**Single layers that contain oxygen: calculated mean nearest-neighbour distance and net spin moment per atom**

This memo covers 8 single layers that contain oxygen. Their mean nearest-neighbour distance and net spin moment per atom come from PBE calculations run in the unnamed plane-wave code and are given in the table that follows.

| crystal | mean nearest-neighbour distance (Å) | net moment per atom (μB) |
|---|---|---|
| InFe3Cl4O4 | 2.13 | 1.14 |
| MnPO3 | 1.71 | 1.00 |
| Cr2InFeBr4O4 | 2.20 | 0.89 |
| Cr2InFeI4O4 | 2.28 | 0.89 |
| Cr2InFeCl4O4 | 2.15 | 0.89 |
| VCrCl2O2 | 2.10 | 0.83 |
| Cr3InCl4O4 | 2.14 | 0.75 |
| V3CrCl4O4 | 2.10 | 0.75 |

There is no clear connection here between net spin moment per atom and mean nearest-neighbour distance. The 4 crystals that contain iron have a mean net spin moment per atom of 0.95 μB. The others average 0.83 μB.